Here you find 12 phosphorus-doped crystals that contain carbon with their change in volume per atom, maximum gap near the Fermi level and distance to the site's neighbours, each calculated with PBE in VASP 6.6.1.

```
crystal     crystal structure                     defect  change in volume (%)  max. gap near the Fermi level (eV)  mean distance to neighbours (Å)
C                     diamond  P-doped, cell of 54 atoms                  2.81                               3.694                            1.706
NaLi3C4                  Pmm2  P-doped, cell of 32 atoms                  4.94                               2.489                            1.645
Li3LaSeC                 P3m1  P-doped, cell of 24 atoms                 -1.06                               1.484                            2.556
Mg2Se3C2O3                 C2  P-doped, cell of 30 atoms                  5.42                               1.330                            1.696
SiC               zinc blende  P-doped, cell of 54 atoms                 -0.51                               1.329                            1.835
Al4C3                    R-3m  P-doped, cell of 28 atoms                  4.98                               1.124                            2.286
GeC               zinc blende  P-doped, cell of 32 atoms                  3.55                               1.048                            2.287
Si4SnC5                 I-4m2  P-doped, cell of 50 atoms                  2.14                               1.018                            2.198
Si2GeC3                  P3m1  P-doped, cell of 24 atoms                 -0.64                               0.714                            1.913
SrHfCO                    R3m  P-doped, cell of 28 atoms                  3.79                               0.700                            2.667
Si2SnC3                  Imm2  P-doped, cell of 30 atoms                  3.52                               0.670                            2.190
TiSiC2                 P6_3mc  P-doped, cell of 32 atoms                  3.44                               0.463                            2.273
```

The change in volume per atom is largest for P-doped Mg2Se3C2O3, at 5.42 %, and smallest for P-doped Li3LaSeC, at -1.06 %. If you sort by distance to the site's neighbours, the changes in volume per atom come out with no clear pattern. The distance to the site's neighbours is 1.706 Å for P-doped C and 1.696 Å for P-doped Mg2Se3C2O3, almost equal. The change in volume per atom, however, is 2.81 % for P-doped C and 5.42 % for P-doped Mg2Se3C2O3.